### Minimum optical phonon frequency and elastic constant C11 of crystals that contain gallium

For 11 crystals that contain gallium, the minimum optical phonon frequency and elastic constant C11 given here were computed with PET-MAD-S 1.6, using UPET 0.3.1.

```
crystal	structure	min. optical phonon at Γ (cm⁻¹)	C11 (GPa)
YSc2Ga2N5	R-3m	80	387.04
GaW4Se8	F-43m	80	148.97
LaGa3Au	I-4m2	26	130.56
Ga4SbAs2P	R3m	48	119.40
AlGa4As4N	R3m	46	102.54
Sc2AlGaSb4	P4/mmm	-41	99.95
GaBBi2	P3m1	44	85.19
Ga2In2As3F3	R3	21	84.14
GaIn6Te6Se	R3m	23	61.88
Lu2GaInSe6	P-3m1	-29	45.30
K2Ga3Cd3	R3m	19	16.65
```

Sorting the table by minimum optical phonon frequency shows the elastic constant C11 changing in the same direction in most cases, if not in all. Compare GaIn6Te6Se with Sc2AlGaSb4. The former has the higher minimum optical phonon frequency, 23 cm⁻¹ against -41 cm⁻¹, but its elastic constant C11 is lower, 61.88 GPa against 99.95 GPa. The 3 crystals that contain indium have a mean minimum optical phonon frequency of 5 cm⁻¹, while the remaining ones average 38 cm⁻¹. Some frequencies in the table are listed with a negative sign. These are imaginary frequencies, and their presence means that the structure is not stable as given. These results say nothing about whether each crystal can be made, and some of the structures exist only on paper.